**Comparing surface energy and mean nearest-neighbour distance among films with (101) faces**

For 8 films with (101) faces, we collect here the surface energy and mean nearest-neighbour distance as calculated with SevenNet-l3i5 using SevenNet.

```
crystal       crystal structure    film  surface energy (J/m²)  mean nearest-neighbour distance (Å)
HfO2(101)              P4_2/nmc  11.9 Å                   1.07                                2.055
SnO2(101)                rutile  10.8 Å                   1.40                                2.052
RhPb2(101)               I4/mcm   6.7 Å                   0.50                                2.752
NiRuSi4(101)             P4/mmm  12.8 Å                   1.06                                2.328
CoNiSi4(101)             P4/mmm   6.2 Å                   1.30                                2.294
Na4SeS(101)              P4/mmm  15.3 Å                   0.19                                2.879
Co2B(101)                I4/mcm   4.8 Å                   2.56                                2.027
NiRu(101)                P4/mmm   8.5 Å                   1.87                                2.543
```

At one end of the range sits Co2B(101), with a surface energy of 2.56 J/m². At the other end is Na4SeS(101), with 0.19 J/m². Broadly, crystals with a larger mean nearest-neighbour distance tend to have a lower surface energy. NiRu(101) does not fit this tendency: its mean nearest-neighbour distance is larger than that of HfO2(101) (2.543 Å against 2.055 Å), yet its surface energy is higher (1.87 J/m² against 1.07 J/m²).